Crystals of space group P-1 that contain oxygen: net spin moments per atom

The table below lists the net spin moments per atom of 12 crystals of space group P-1 that contain oxygen, calculated with r2SCAN in VASP. Prior to these calculations, all structures had been relaxed using PBE+U. The column for mean atomic mass requires no calculation of the kind described above. It is determined by the formula.

| crystal | net moment per atom (μB) | mean atomic mass (u) |
|---|---|---|
| CsCoMo2O8 | 0.000 | 42.6 |
| V2InTlO8 | 0.000 | 45.8 |
| CaV3FeO10 | 0.000 | 27.2 |
| NaCoMo2O8 | 0.000 | 33.5 |
| Ca2ZrVO6 | 0.000 | 31.8 |
| Mn3FeCu3O8 | 0.011 | 36.0 |
| V4Mn3Fe2O18 | 0.037 | 28.5 |
| ZnNi6O8 | 0.133 | 36.4 |
| MnOs2As4O14 | 0.143 | 45.7 |
| SrCo2P2O8 | 0.231 | 30.4 |
| MnPtBiO5 | 0.253 | 67.4 |
| MgCr2P4O14 | 0.286 | 22.7 |

A similar mean atomic mass does not imply a similar net spin moment per atom: Mn3FeCu3O8 (36.0 u) and ZnNi6O8 (36.4 u) have values of the net spin moment per atom of 0.011 μB and 0.133 μB. For these crystals, knowing the mean atomic mass gives little indication of the net spin moment per atom. Averaged over the 4 crystals that contain vanadium, the net spin moment per atom is 0.009 μB. For the others the average is 0.132 μB.